For 10 cadmium-doped crystals that contain palladium, the substitution energy and change in volume per atom listed in the table are results of calculations carried out with UPET at the PET-OMAD-S level.

| crystal | crystal structure | defect | substitution energy (eV) | change in volume (%) |
|---|---|---|---|---|
| HgPd | P4/mmm | Cd-doped, cell of 32 atoms | -0.4 | -0.172 |
| Mg2AgPd | Cmmm | Cd-doped, +1.2% biaxial strain in the (110) plane, cell of 32 atoms | 0.1 | 0.548 |
| In3Pd2 | P-3m1 | Cd-doped, cell of 30 atoms | 0.2 | -0.152 |
| PdSb | NiAs type | Cd-doped, cell of 32 atoms | 0.2 | -0.433 |
| PdBi | NiAs type | Cd-doped, cell of 32 atoms | 0.3 | -0.767 |
| GaPd5As | P4/mmm | Cd-doped, cell of 28 atoms | 0.8 | 1.113 |
| LiPdPt6 | P4/mmm | Cd-doped, cell of 32 atoms | 1.0 | 1.686 |
| Al3Pd2 | P-3m1 | Cd-doped, cell of 30 atoms | 1.2 | 1.494 |
| ScTaPd6 | P4/mmm | Cd-doped, cell of 32 atoms | 1.6 | 0.137 |
| CaPd5 | P6/mmm | Cd-doped, cell of 36 atoms | 2.4 | -0.679 |

Across the table, the change in volume per atom and the substitution energy appear largely unrelated.